## Films that contain tungsten: density of states near the Fermi level and work function

We calculated the density of states near the Fermi level and work function of 14 films that contain tungsten with r2SCAN, using VASP, and collected the results in the table. Before these calculations, the structures had been relaxed with a different method, PBE.

| crystal | crystal structure | film | DOS within 0.2 eV of the Fermi level (states/eV per atom) | work function (eV) |
|---|---|---|---|---|
| HfW(100) | Cmmm | 6.7 Å | 1.34 | 3.61 |
| NbW2Mo2(010) | Cm | 4.5 Å | 1.09 | 4.47 |
| IrW(001) | Pmma | 9.7 Å | 0.82 | 5.15 |
| AgW2(11-20) | CdI2 type | 9.3 Å | 0.82 | 4.93 |
| WMoSi2Ge2(110) | P4mm | 4.6 Å | 0.73 | 4.60 |
| TaW2(10-10) | P-3m1 | 11.8 Å | 0.64 | 4.23 |
| WSiGe(110) | I4mm | 11.6 Å | 0.57 | 4.33 |
| VWCN(11-20) | R3m | 4.6 Å | 0.52 | 4.58 |
| Cu5W(10-10) | P6_322 | 3.9 Å | 0.50 | 4.12 |
| Zr3Ru2WSi3(010) | Amm2 | 17.8 Å | 0.49 | 3.94 |
| WSi2(001) | I4/mmm | 7.9 Å | 0.49 | 4.64 |
| TiWC2(10-10) | R-3m | 5.3 Å | 0.41 | 4.45 |
| HfTaWC3(001) | – | 10 Å, W at the surface | 0.31 | 4.71 |
| ZrWN2(11-20) | P-6m2 | 5.5 Å | 0.19 | 3.12 |

The density of states near the Fermi level ranges from 0.19 states/eV per atom for ZrWN2(11-20) up to 1.34 states/eV per atom for HfW(100). There is no clear tendency between density of states near the Fermi level and work function among these crystals.